## Table of density of states near the Fermi level, maximum zone-centre phonon frequency without LO shift and Fermi velocity for crystals of two elements

None of the numbers below were measured. The density of states near the Fermi level, maximum zone-centre phonon frequency without LO shift and Fermi velocity of these 7 crystals of two elements were calculated with PBEsol in GPAW. Unlike the other properties, the mean atomic mass needs no calculation beyond simple arithmetic, since it comes straight from the formula.

<table>
<tr><th>crystal</th><th>structure</th><th>DOS within 0.2 eV of the Fermi level (states/eV per atom)</th><th>max. phonon at Γ, no LO shift (cm⁻¹)</th><th>mean Fermi velocity (×10⁵ m/s)</th><th>mean atomic mass (u)</th></tr>
<tr><td>Na3Hg</td><td>Fm-3m</td><td>0.415</td><td>150.57</td><td>8.06</td><td>67.4</td></tr>
<tr><td>CaCd2</td><td>I4/mmm</td><td>0.421</td><td>164.94</td><td>7.90</td><td>88.3</td></tr>
<tr><td>CdAu</td><td>NiAs type</td><td>0.271</td><td>177.67</td><td>11.09</td><td>154.7</td></tr>
<tr><td>LuGa3</td><td>Cu3Au type</td><td>0.398</td><td>189.40</td><td>7.91</td><td>96.0</td></tr>
<tr><td>AgRu3</td><td>P4/mmm</td><td>1.288</td><td>207.26</td><td>3.70</td><td>102.8</td></tr>
<tr><td>VIr</td><td>P4/mmm</td><td>1.076</td><td>250.77</td><td>4.50</td><td>121.6</td></tr>
<tr><td>CaSi</td><td>Cmcm</td><td>0.466</td><td>381.64</td><td>3.74</td><td>34.1</td></tr>
</table>

CaSi has the highest maximum zone-centre phonon frequency without LO shift in the table, at 381.64 cm⁻¹, and Na3Hg the lowest, at 150.57 cm⁻¹. Crystals with a higher Fermi velocity tend to have a lower maximum zone-centre phonon frequency without LO shift, though not in every case. Compare CdAu with Na3Hg. CdAu has a higher Fermi velocity, 11.09 ×10⁵ m/s against 8.06 ×10⁵ m/s, and still its maximum zone-centre phonon frequency without LO shift, at 177.67 cm⁻¹, is higher than that of Na3Hg, at 150.57 cm⁻¹. Take AgRu3 and CaSi. Their Fermi velocities are almost equal, at 3.70 ×10⁵ m/s and 3.74 ×10⁵ m/s, while their maximum zone-centre phonon frequencies without LO shift, at 207.26 cm⁻¹ and 381.64 cm⁻¹, are clearly different.